### Computed elastic constant C44, density and longitudinal speed of sound of crystals that contain silicon

For 11 crystals that contain silicon, the table gives elastic constant C44, density and longitudinal speed of sound. The values come from rigid-ion Morse calculations run in LAMMPS. Only the mean atomic mass is not calculated. It is fixed by the formula.

| crystal | C44 (GPa) | density (g/cm³) | longitudinal speed of sound (km/s) | mean atomic mass (u) |
|---|---|---|---|---|
| Zn4SiSnO8 (I-4) | 49 | 5.1 | 5.7 | 38 |
| SnSiO4 (I-4m2) | 11 | 5.3 | 7.0 | 35 |
| SnSiO4 (F-43m) | 37 | 2.6 | 7.0 | 35 |
| Mg3ZnSi2Sn2O12 (R3) | 46 | 5.0 | 7.1 | 31 |
| SiGeSn2O8 (I-4m2) | 61 | 5.8 | 7.3 | 39 |
| SnSiO4 (P-42_1m) | 95 | 5.8 | 8.4 | 35 |
| Mg4SiGeO8 (F-43m) | 102 | 3.9 | 8.7 | 23 |
| TiSiO4 (P-3m1) | 28 | 1.9 | 8.9 | 23 |
| TiSiO4 (F-43m) | 53 | 1.9 | 8.9 | 23 |
| SiGeO4 (I-4m2) | 128 | 4.8 | 9.1 | 27 |
| Ca2TiSiO6 (P4/mmm) | 151 | 4.0 | 9.4 | 25 |

Ca2TiSiO6 and Zn4SiSnO8 mark the two ends of the range in longitudinal speed of sound, with 9.4 km/s and 5.7 km/s. On the whole, mean atomic mass runs against longitudinal speed of sound: where the longitudinal speed of sound is higher, the mean atomic mass tends to be lower. The trend does not hold for SiGeO4 and Mg4SiGeO8. Although the longitudinal speed of sound of SiGeO4 is higher (9.1 km/s versus 8.7 km/s), its mean atomic mass is higher (27 u versus 23 u). The mean longitudinal speed of sound is 7.1 km/s among the 6 crystals that contain tin and 9.0 km/s among the others.